We calculate the electron affinity and band gap of 6 films with (010) faces that contain oxygen with revPBE in SIESTA and collect the values in the table below. The calculations start from structures already relaxed with PBEsol.

| crystal | crystal structure | film | electron affinity (eV) | band gap (eV) |
|---|---|---|---|---|
| Y3AlO6(010) | Cm | 6.9 Å | 1.1 | 3.40 |
| La2MgTiO6(010) | P2_1/c | 11.1 Å | 2.5 | 2.95 |
| HfTiO4(010) | P2_12_12 | 10.2 Å | 3.5 | 2.92 |
| Na2LiN3O6(010) | Imm2 | 15.4 Å | 2.6 | 2.18 |
| Li2TiO3(010) | C2/c | 12.8 Å | 4.2 | 1.94 |
| Ca2CuO3(010) | Immm | 7.6 Å | 3.0 | 0.58 |

A larger electron affinity tends to go with a smaller band gap. Compare HfTiO4(010) with Na2LiN3O6(010): HfTiO4(010) has the larger electron affinity (3.5 eV versus 2.6 eV) but the larger band gap (2.92 eV versus 2.18 eV). Ca2CuO3(010) shows the smallest band gap, 0.58 eV, and Y3AlO6(010) the largest, 3.40 eV.